## Calculated volume per atom, density and formation energy of crystals of space group Ima2

The table below lists the volume per atom, density and formation energy of 9 crystals of space group Ima2, as calculated with PBEsol in the unnamed plane-wave code. The column of mean atomic mass is given for reference and follows from the formula alone.

| crystal | volume per atom (Å³) | mean atomic mass (u) | density (g/cm³) | formation energy (eV/atom) |
|---|---|---|---|---|
| Ba2In2O5 | 16.776 | 64.92 | 6.426 | −2.133 |
| ZrRuSi | 15.552 | 73.46 | 7.843 | −0.992 |
| TiPbN2 | 15.649 | 70.77 | 7.510 | −0.658 |
| GaTlTeSe | 27.518 | 120.17 | 7.252 | −0.420 |
| TaWSi | 15.052 | 130.96 | 14.447 | −0.391 |
| PbSeS | 24.545 | 106.08 | 7.176 | −0.323 |
| GaInP2 | 22.686 | 61.62 | 4.511 | −0.281 |
| Ga2SbP | 24.131 | 73.05 | 5.026 | −0.190 |
| NbCoMo | 14.336 | 82.60 | 9.567 | −0.099 |

The lowest density was calculated for GaInP2, 4.511 g/cm³, whereas TaWSi reaches the highest density in the set, 14.447 g/cm³. In general, the density is lower where the volume per atom is larger. A counterexample is GaTlTeSe, whose volume per atom (27.518 Å³) is larger than that of GaInP2 (22.686 Å³) but whose density (7.252 g/cm³) is higher than the value for GaInP2 (4.511 g/cm³). Because the atoms of GaTlTeSe are heavier on average (120.17 u against 61.62 u for GaInP2), GaTlTeSe is the denser crystal, its larger volume per atom notwithstanding. Separating the 3 crystals that contain gallium from the others gives mean densities of 5.596 g/cm³ and 8.828 g/cm³, respectively.